Computed work function and density of states near the Fermi level for a set of films that contain platinum

For 12 films that contain platinum, the work function and density of states near the Fermi level were calculated with PBE. The program used was GPAW. The table below shows the results. The crystal structures were relaxed beforehand with a different method, PBEsol.

```
crystal           crystal structure                     film  work function (eV)  DOS within 0.2 eV of the Fermi level (states/eV per atom)
PtTeSe(11-20)                  P3m1                    5.9 Å               5.079                                                       0.33
Au7Pt2(110)                       –  13 Å, Pt at the surface               5.126                                                       0.59
Al2NiPt(100)                   P2_1                   14.2 Å               4.455                                                       0.29
Al3CuPt(11-20)                 P3m1                    6.3 Å               4.582                                                       0.33
Zr4CuAuPt2(110)                   –   9 Å, Au at the surface               3.746                                                       0.89
PtGe2(100)                     Pnnm                   14.4 Å               4.758                                                       0.45
Al7Ga2Pt6(10-10)                  –  11 Å, Ga at the surface               4.735                                                       0.32
CuAu2Pt3(100)                  C2/m                   12.7 Å               5.232                                                       0.59
YPt(010)                       Pnma                    9.0 Å               3.557                                                       0.60
Pt4Si2GePb(100)                   –   7 Å, Pb at the surface               4.345                                                       0.41
Pt2W5Si5Ge3(100)                  –   8 Å, Pt at the surface               4.822                                                       0.71
TaPtSi2(100)                 Pmn2_1                    3.5 Å               4.439                                                       0.84
```

Zr4CuAuPt2(110) has the highest density of states near the Fermi level, 0.89 states/eV per atom. Al2NiPt(100) has the lowest, 0.29 states/eV per atom. For these crystals, the density of states near the Fermi level and the work function are not related in any obvious way. The density of states near the Fermi level of CuAu2Pt3(100) is 0.59 states/eV per atom and that of YPt(010) is 0.60 states/eV per atom, almost the same. Their work functions, 5.232 eV and 3.557 eV, differ clearly.